This table contains calculated values of the elastic constant C44, transverse speed of sound, longitudinal speed of sound and mean nearest-neighbour distance for 20 crystals of the Cu3Au type. The calculations were made with SevenNet-l3i5 in SevenNet 0.13.0.

| crystal | C44 (GPa) | transverse speed of sound (km/s) | longitudinal speed of sound (km/s) | mean nearest-neighbour distance (Å) |
|---|---|---|---|---|
| CaPb3 | 10 | 0.90 | 2.245 | 3.520 |
| CaSn3 | 10 | 1.14 | 2.980 | 3.379 |
| MnAg3 | 33 | 1.62 | 3.838 | 2.902 |
| InPt3 | 60 | 1.70 | 3.875 | 2.867 |
| ScPd3 | 62 | 2.32 | 4.701 | 2.839 |
| NbZn3 | 58 | 2.32 | 4.867 | 2.792 |
| Pd3Ir | 94 | 2.16 | 4.631 | 2.781 |
| TiPd3 | 69 | 2.42 | 4.977 | 2.778 |
| TaIr3 | 127 | 2.35 | 4.848 | 2.777 |
| TiZn3 | 48 | 2.33 | 4.720 | 2.776 |
| VPd3 | 90 | 2.53 | 5.085 | 2.762 |
| FePd3 | 86 | 2.58 | 5.161 | 2.756 |
| Zn3Mo | 71 | 2.04 | 4.668 | 2.752 |
| VZn3 | 73 | 2.46 | 5.106 | 2.710 |
| MnZn3 | 43 | 1.83 | 4.239 | 2.705 |
| Al3Co | 50 | 3.27 | 6.649 | 2.677 |
| Mn3Pt | 127 | 2.62 | 5.556 | 2.596 |
| Mn3Pd | 84 | 2.62 | 6.411 | 2.562 |
| GaNi3 | 96 | 2.75 | 5.578 | 2.529 |
| FeNi3 | 119 | 3.14 | 5.977 | 2.502 |

Crystals with a higher elastic constant C44 tend to have a higher transverse speed of sound as well. An exception is Pd3Ir: its elastic constant C44 is higher than that of Al3Co (94 GPa against 50 GPa), yet its transverse speed of sound is lower (2.16 km/s against 3.27 km/s).